Films with (0001) faces: surface energy and mean nearest-neighbour distance

This screening covers 16 films with (0001) faces. For each crystal, the surface energy and mean nearest-neighbour distance were computed at the rigid-ion Morse level using LAMMPS 22 Jul 2025.

| crystal | crystal structure | film | surface energy (J/m²) | mean nearest-neighbour distance (Å) |
|---|---|---|---|---|
| Gd2O3(0001) | R-3c | 7.5 Å | 1.24 | 2.20 |
| CaSnO3(0001) | R-3 | 5.1 Å | 0.96 | 2.08 |
| MgO(0001) | P6_3/mmc | 8.5 Å | 0.88 | 2.02 |
| Li2MnO2(0001) | P-3m1 | 5.2 Å | 0.69 | 2.02 |
| MgSnO3(0001) | R-3 | 13.9 Å | 0.98 | 2.01 |
| ZnSnO3(0001) | R-3 | 19.1 Å | 0.87 | 2.00 |
| Sc2O3(0001) | R-3c | 4.7 Å | 1.83 | 1.99 |
| Ti3Zn2O8(0001) | R-3m | 9.4 Å | 0.69 | 1.95 |
| TiCoO3(0001) | R-3 | 9.3 Å | 0.98 | 1.93 |
| TiZnO3(0001) | R-3 | 18.4 Å | 0.98 | 1.92 |
| MgGeO3(0001) | R-3 | 9.3 Å | 1.23 | 1.88 |
| MgTiO3(0001) | R-3 | 4.7 Å | 2.42 | 1.78 |
| TiNiO3(0001) | R-3 | 4.6 Å | 2.41 | 1.78 |
| MgSiO3(0001) | R-3 | 18.3 Å | 1.51 | 1.77 |
| Al2O3(0001) | R-3c | 13.0 Å | 2.73 | 1.77 |
| SiO2(0001) | P3_221 | 12.7 Å | 2.58 | 1.56 |

ZnSnO3(0001) and Sc2O3(0001) have nearly the same mean nearest-neighbour distance, at 2.00 Å and 1.99 Å. Their surface energies differ clearly, at 0.87 J/m² and 1.83 J/m². In this table, the surface energy mostly falls as the mean nearest-neighbour distance rises. A few crystals may depart from this. Gd2O3(0001) and Ti3Zn2O8(0001) run against this trend. Gd2O3(0001) has the larger mean nearest-neighbour distance (2.20 Å against 1.95 Å). Yet its surface energy is higher, at 1.24 J/m² against 0.69 J/m².